The table lists the ionisation energy and minimum direct gap of 13 films with (11-20) faces, calculated at the r2SCAN+rVV10 level with VASP. Structural relaxation preceded the present calculations and was carried out with r2SCAN.

```
crystal            crystal structure                   film  ionisation energy (eV)  minimum direct gap (eV)
CsClO3(11-20)                    R3m                  6.3 Å                    6.61                      6.0
Al2SbAs(11-20)                   R3m                  8.4 Å                    5.34                      1.6
AlBN2(11-20)                    P3m1                  7.1 Å                    5.18                      2.9
Al3SbAs2(11-20)                 P3m1                 10.3 Å                    5.29                      1.1
MgTe(11-20)                 wurtzite                  6.8 Å                    6.05                      3.3
MgBeHgS3(11-20)                 P3m1                  7.7 Å                    6.05                      2.3
Ca3SeS2(11-20)                 P-6m2                  6.0 Å                    4.56                      2.2
Mg2SeS(11-20)                      –  8 Å, S at the surface                    6.61                      3.7
MgSiO3(11-20)                    R3c                  7.3 Å                    6.94                      4.3
CaZrNi2Sb2(11-20)                R3m                  8.7 Å                    3.85                      0.3
In2AsP(11-20)                   P3m1                  4.2 Å                    5.68                      2.2
InBP2(11-20)                     R3m                  3.6 Å                    5.54                      1.4
Hg2TeSe(11-20)                   R3m                  9.1 Å                    5.32                      0.9
```

The highest ionisation energy in the table, 6.94 eV, belongs to MgSiO3(11-20), and the lowest, 3.85 eV, to CaZrNi2Sb2(11-20). A higher ionisation energy is, for the most part, accompanied by a larger minimum direct gap. This tendency is not without exceptions. Although InBP2(11-20) has the higher ionisation energy (5.54 eV against 5.18 eV for AlBN2(11-20)), its minimum direct gap of 1.4 eV is smaller than that of AlBN2(11-20), 2.9 eV. A comparable exception arises for Hg2TeSe(11-20) and Ca3SeS2(11-20). The higher ionisation energy belongs to Hg2TeSe(11-20) (5.32 eV, compared with 4.56 eV for Ca3SeS2(11-20)), but the minimum direct gap of Hg2TeSe(11-20), 0.9 eV, is smaller than that of Ca3SeS2(11-20), 2.2 eV.